Listed are 8 films with (101) faces and their work function and density of states near the Fermi level. The calculations used LDA and were carried out in CP2K 2026.2. Before these calculations, the structures had been relaxed with PBEsol.

```
crystal        crystal structure    film  work function (eV)  DOS within 0.2 eV of the Fermi level (states/eV per atom)
CoNiSi4(101)              P4/mmm  12.3 Å               5.031                                                       0.27
TlNi2S2(101)              I4/mmm   3.6 Å               4.724                                                       0.62
LaCo2P2(101)              I4/mmm  10.6 Å               4.685                                                       0.82
LaMn2Si2(101)             I4/mmm   7.4 Å               4.609                                                       0.82
CaCo2As2(101)             I4/mmm   3.7 Å               4.598                                                       0.79
Fe2B(101)                 I4/mcm   6.4 Å               4.297                                                       0.79
Zr2Fe(101)                I4/mcm   8.3 Å               3.975                                                       1.27
Y2BiO2(101)               I4/mmm   7.4 Å               3.031                                                       0.23
```

Sorted by density of states near the Fermi level, the crystals show no orderly pattern in their work functions. Among these crystals, Zr2Fe(101) has the highest density of states near the Fermi level (1.27 states/eV per atom) and Y2BiO2(101) the lowest density of states near the Fermi level (0.23 states/eV per atom).